**Crystals that contain cobalt: formation energies**

For 19 crystals that contain cobalt, I calculated formation energies with PBE in VASP, and the table collects them. Mean atomic masses are taken from the formulas rather than calculated.

```
crystal       structure  mean atomic mass (u)  formation energy (eV/atom)
Sc2Al9Co3          Cmcm                    36                       -0.56
Al3Co3Si4         Im-3m                    37                       -0.46
Co2CS            Pmn2_1                    40                        0.11
Ti2AlCo          P4/mmm                    45                       -0.35
SrLaCoO4           Cmcm                    50                       -2.42
MnFe2Co3           Cmmm                    57                       -0.07
FeCo2Ni            P4mm                    58                       -0.01
TiNbVCo9           P4mm                    60                       -0.20
CoNiCu2            Pmm2                    61                        0.05
LiCo4Ge6          I-42m                    62                       -0.26
YMn3Co             R-3m                    63                        0.24
Zr6Zn16Co6Cu      Fm-3m                    69                       -0.21
Tm2Ga9Co2Ru        Cmcm                    85                       -0.48
Ho2MnAlCo2         Amm2                    88                       -0.25
La2MnGa2Co       P4/nmm                    89                       -0.35
TaCo3              R-3m                    89                       -0.24
In6CoCu2Ag3        P2/m                   100                        0.04
CoRu2W            P-6m2                   111                        0.15
La2CoNiTe6          R-3                   116                       -0.76
```

The highest formation energy in the table belongs to YMn3Co at 0.24 eV/atom, and the lowest to SrLaCoO4 at -2.42 eV/atom. In this table, formation energy and mean atomic mass don't appear to be related in any clear way. Splitting the table, the 3 crystals that contain lanthanum average -1.18 eV/atom in formation energy, and the others -0.16 eV/atom.